This section records the band gap, mean nearest-neighbour distance and density calculated for 7 crystals that contain hafnium. All values came from HSE06 calculations carried out in VASP.

| crystal | band gap (eV) | mean nearest-neighbour distance (Å) | density (g/cm³) |
|---|---|---|---|
| ZrHfO4 (I4_1/a) | 6.0 | 2.05 | 8.4 |
| HfO2 (rutile) | 5.6 | 2.08 | 9.4 |
| Zr2HfTiO8 (C222) | 4.7 | 2.00 | 5.5 |
| Sr2HfTiO6 (P4/mmm) | 3.4 | 2.13 | 6.4 |
| Zr2HfTiS4O4 (C2) | 1.5 | 2.09 | 4.6 |
| Zr2HfTiS8 (C222) | 0.9 | 2.46 | 4.0 |
| HfPb2Se4 (I4/mmm) | 0.9 | 2.67 | 7.5 |

For HfO2 and Zr2HfTiS4O4, the mean nearest-neighbour distance was close (2.08 Å and 2.09 Å), whereas the band gap was not: 5.6 eV for HfO2 and 1.5 eV for Zr2HfTiS4O4. On the whole, where the mean nearest-neighbour distance was larger, the band gap was smaller. This tendency did not hold for ZrHfO4 and Zr2HfTiO8. Although ZrHfO4 had the larger mean nearest-neighbour distance (2.05 Å against 2.00 Å), its band gap of 6.0 eV was larger than the 4.7 eV of Zr2HfTiO8.